# Calculated gap between filled and empty levels, change in volume per atom and distance to the site's neighbours of point defects in crystals that contain carbon

Calculated gap between filled and empty levels, change in volume per atom and distance to the site's neighbours are given for 11 point defects in crystals that contain carbon. The calculations used HSE06 and were run in the unnamed code.

```
crystal,crystal structure,defect,gap between filled and empty levels (eV),change in volume (%),mean distance to neighbours (Å)
SiC,R3m,12.5% O,0.877,1.79,2.12
LaCO,C2/m,"Ti-doped, cell of 24 atoms",0.613,-6.65,1.97
Al4CO4,Cmc2_1,3.12% Pb,1.682,1.24,2.25
AgCSN,Pnnm,"Sb-doped, cell of 64 atoms",0.915,1.56,2.11
C,diamond,"Co-doped, cell of 54 atoms",0.000,2.55,1.73
CN,Pnnm,"Se-doped, cell of 64 atoms",2.366,3.37,1.91
Y2CS,R-3m,"Si-doped, cell of 28 atoms",0.194,3.64,2.73
CsCuC2,P4_2/mmc,"P-doped, cell of 32 atoms",0.851,1.38,1.62
Y2C3N6,C2/m,"Se-doped, cell of 33 atoms",1.810,5.30,1.80
Sc4C3,I-43d,"Y-doped, cell of 56 atoms",1.032,1.04,2.37
Al4C3,R-3m,"Fe-doped, cell of 49 atoms",1.390,0.16,1.92
```

The gap between filled and empty levels and the change in volume per atom show no consistent trend with respect to each other here. The 3 crystals that contain nitrogen have a mean gap between filled and empty levels of 1.697 eV. For the others the mean is 0.830 eV.